## Crystals of space group Cmmm that contain oxygen: calculated minimum direct gaps

The minimum direct gaps shown here for 8 crystals of space group Cmmm that contain oxygen were obtained by calculation, with PBE as the method and GPAW as the program. Unlike the other columns, the mean atomic mass needs no calculation beyond the chemical formula.

```
crystal    mean atomic mass (u)  minimum direct gap (eV)
Ba2Br2O                      90                     3.30
La3TaO7                      65                     3.71
La2YTaO7                     60                     3.38
ZrHf2SnO8                    58                     2.72
La2ScTaO7                    56                     2.81
Ca2Br2O                      51                     3.41
Y3TaO7                       51                     3.43
Sc3TaO7                      39                     2.72
```

Between the minimum direct gap and the mean atomic mass there is no clear relation in this table. If we change only one element and move it down its group, the minimum direct gap rises at each step: Sc3TaO7 2.72 eV, Y3TaO7 3.43 eV, La3TaO7 3.71 eV.